The table below lists the maximum atomic spin moment and volume per atom of 8 crystals of space group Cmm2, all of which were calculated with PBEsol in GPAW.

```
crystal	max. spin moment of an atom (μB)	volume per atom (Å³)
MnFe2PtB2	2.1	9.8
Co5Ir3	1.4	11.9
TaNb2VO8	1.9	11.3
KNaMn2Fe2As4	1.7	18.3
Ti2VWO8	1.5	10.5
HfTi2VO8	0.9	10.8
Ta2NbVO8	2.0	11.4
TaFeO4	4.0	11.2
```

For these crystals, the maximum atomic spin moment and the volume per atom vary without any clear connection to each other. At 4.0 μB, the maximum atomic spin moment of TaFeO4 is the largest in the table, whereas HfTi2VO8 has the smallest maximum atomic spin moment, with 0.9 μB.